Table of change in volume per atom and substitution energy for palladium-doped crystals

The table below lists the calculated change in volume per atom and substitution energy of 9 palladium-doped crystals, obtained with PBEsol in the unnamed code.

| crystal | crystal structure | defect | change in volume (%) | substitution energy (eV) |
|---|---|---|---|---|
| SrAuSi3 | I4mm | Pd-doped, +0.75% biaxial strain in the (001) plane, cell of 45 atoms | −0.11 | −0.76 |
| AgAu3 | Cu3Au type | Pd-doped, cell of 32 atoms | −0.42 | −0.13 |
| PtSi | Pnma | Pd-doped, cell of 32 atoms | −0.14 | 0.15 |
| MnPt3 | Cu3Au type | Pd-doped, cell of 32 atoms | −0.11 | 0.16 |
| Nb3Ir | Pm-3n | Pd-doped, cell of 32 atoms | 0.15 | 1.04 |
| RuO2 | P4_2/mnm | Pd-doped, cell of 24 atoms | 0.72 | 1.55 |
| ZnS | zinc blende | Pd-doped, cell of 32 atoms | 0.28 | 2.70 |
| ZnO | wurtzite | Pd-doped, cell of 36 atoms | 1.29 | 4.46 |
| Hf3N4 | I-43d | Pd-doped, cell of 28 atoms | 0.50 | 7.82 |

The substitution energy ranges from −0.76 eV for Pd-doped SrAuSi3 up to 7.82 eV for Pd-doped Hf3N4. Change in volume per atom and substitution energy tend to move together here, a larger change in volume per atom mostly coming with a higher substitution energy. Compare Pd-doped SrAuSi3 with Pd-doped PtSi. With −0.11 % against −0.14 %, Pd-doped SrAuSi3 has the larger change in volume per atom, and still its substitution energy is lower: −0.76 eV against 0.15 eV.

The defects are neutral, and their energies are for atoms exchanged with the pure elements.